Calculated distance to the site's neighbours, change in volume per atom and maximum atomic spin moment for point defects in crystals that contain scandium

The following table gives the distance to the site's neighbours, change in volume per atom and maximum atomic spin moment for 8 point defects in crystals that contain scandium. These values come from PBE calculations carried out in VASP.

\begin{tabular}{lrrrrr}
\hline
crystal & crystal structure & defect & mean distance to neighbours (Å) & change in volume (\%) & max. spin moment of an atom (μB) \\
\hline
Y3ScO6 & R3 & Hf-doped, cell of 30 atoms & 2.1370 & -1.1 & 0.193 \\
ScGaO3 & R3c & 8.33\% N & 2.1438 & 1.4 & 0.519 \\
CaSc2SnO6 & R3 & Zn-doped, cell of 40 atoms & 2.1660 & -0.4 & 0.114 \\
LiScBi2O7 & C2 & 4.76\% N & 2.2129 & 0.7 & 0.674 \\
Sc2AlGaO6 & R3 & Sn-doped, cell of 40 atoms & 2.2199 & 2.3 & 0.333 \\
ScNi2Si2 & I4/mmm & 10\% Co & 2.2589 & -0.2 & 0.351 \\
Sc2Al2InN5 & R-3m & Cd-doped, cell of 40 atoms & 2.2827 & 2.5 & 0.142 \\
ScN & rock salt & Gd-doped, cell of 32 atoms & 2.3484 & 2.3 & 6.731 \\
\hline
\end{tabular}

The change in volume per atom is largest for Cd-doped Sc2Al2InN5 (2.5 %) and smallest for Hf-doped Y3ScO6 (-1.1 %). A larger distance to the site's neighbours is, in most cases, accompanied by a larger change in volume per atom. ScNi2Si2 with 10% Co departs from this trend. Its distance to the site's neighbours is larger than that of ScGaO3 with 8.33% N (2.2589 Å against 2.1438 Å), yet its change in volume per atom is smaller (-0.2 % against 1.4 %). Although their distance to the site's neighbours is almost equal, at 2.2129 Å for LiScBi2O7 with 4.76% N and 2.2199 Å for Sn-doped Sc2AlGaO6, the two differ clearly in change in volume per atom: 0.7 % against 2.3 %.